**Table of calculated mean nearest-neighbour distance, density and formation energy: crystals of space group C222**

The following table gives the mean nearest-neighbour distance, density and formation energy of 15 crystals of space group C222, as calculated in the unnamed plane-wave code with PBEsol. Unlike the other columns, the mean atomic mass comes from the formula alone, not from the calculations.

<table>
<tr><th>crystal</th><th>mean nearest-neighbour distance (Å)</th><th>density (g/cm³)</th><th>mean atomic mass (u)</th><th>formation energy (eV/atom)</th></tr>
<tr><td>Al5InP6</td><td>2.382</td><td>2.846</td><td>36.30</td><td>−0.513</td></tr>
<tr><td>ZrHfTi2O8</td><td>1.977</td><td>5.385</td><td>41.12</td><td>−3.288</td></tr>
<tr><td>HfTiGe2O8</td><td>1.917</td><td>5.931</td><td>41.63</td><td>−2.463</td></tr>
<tr><td>ZrTiSi3Ge</td><td>2.610</td><td>5.300</td><td>49.33</td><td>−0.606</td></tr>
<tr><td>ZrTi2NbSi6Ge2</td><td>2.581</td><td>5.492</td><td>49.47</td><td>−0.608</td></tr>
<tr><td>ZrTi3Si4Ge4</td><td>2.582</td><td>5.793</td><td>53.14</td><td>−0.580</td></tr>
<tr><td>ZrTaMo2Si8</td><td>2.530</td><td>6.677</td><td>57.40</td><td>−0.530</td></tr>
<tr><td>Al5InAs6</td><td>2.470</td><td>4.096</td><td>58.27</td><td>−0.393</td></tr>
<tr><td>TiTaSi3Ge</td><td>2.555</td><td>7.398</td><td>64.28</td><td>−0.558</td></tr>
<tr><td>TiTa3Si8</td><td>2.535</td><td>7.960</td><td>67.95</td><td>−0.588</td></tr>
<tr><td>V2Zn5In</td><td>2.664</td><td>7.450</td><td>67.95</td><td>0.169</td></tr>
<tr><td>Ti2NbVGe8</td><td>2.589</td><td>7.441</td><td>68.39</td><td>−0.428</td></tr>
<tr><td>Al5InSb6</td><td>2.678</td><td>4.523</td><td>81.69</td><td>−0.111</td></tr>
<tr><td>Na4AuPd3Pb4</td><td>2.879</td><td>8.890</td><td>119.75</td><td>−0.265</td></tr>
<tr><td>K4AuPd3Pb4</td><td>2.924</td><td>8.114</td><td>125.12</td><td>−0.213</td></tr>
</table>

The formation energy ranges from −3.288 eV/atom for ZrHfTi2O8 to 0.169 eV/atom for V2Zn5In. In most cases, a higher mean atomic mass goes together with a higher formation energy. One exception: ZrTi2NbSi6Ge2 has a higher mean atomic mass than Al5InP6 (49.47 u against 36.30 u), while the formation energy of ZrTi2NbSi6Ge2 is lower (−0.608 eV/atom against −0.513 eV/atom). A further exception appears for TiTa3Si8 and ZrTaMo2Si8. Although the mean atomic mass of TiTa3Si8 (67.95 u) is higher than that of ZrTaMo2Si8 (57.40 u), the formation energy of TiTa3Si8, −0.588 eV/atom, is lower than the −0.530 eV/atom found for ZrTaMo2Si8.